Set: 6 films with (10-10) faces. Quantities: work function, mean nearest-neighbour distance and net spin moment per atom. Source: PBEsol calculations in GPAW 26.7.0.

```
crystal	crystal structure	film	work function (eV)	mean nearest-neighbour distance (Å)	net moment per atom (μB)
MnZnSe2(10-10)	P-3m1	6.5 Å	4.91	2.60	1.2
FePd(10-10)	NiAs type	7.0 Å	4.90	2.56	1.7
CrPtSb2(10-10)	–	7 Å, Sb at the surface	4.74	2.68	0.8
Co2Cu(10-10)	P-3m1	4.3 Å	4.66	2.33	1.2
FeGe(10-10)	P6/mmm	5.7 Å	4.56	2.40	0.9
CrFeTe2(10-10)	P-3m1	3.5 Å	4.51	2.63	1.4
```

The mean nearest-neighbour distance gives no useful guide to the work function for these crystals. The work function is largest for MnZnSe2(10-10) and smallest for CrFeTe2(10-10). The two values are 4.91 eV and 4.51 eV.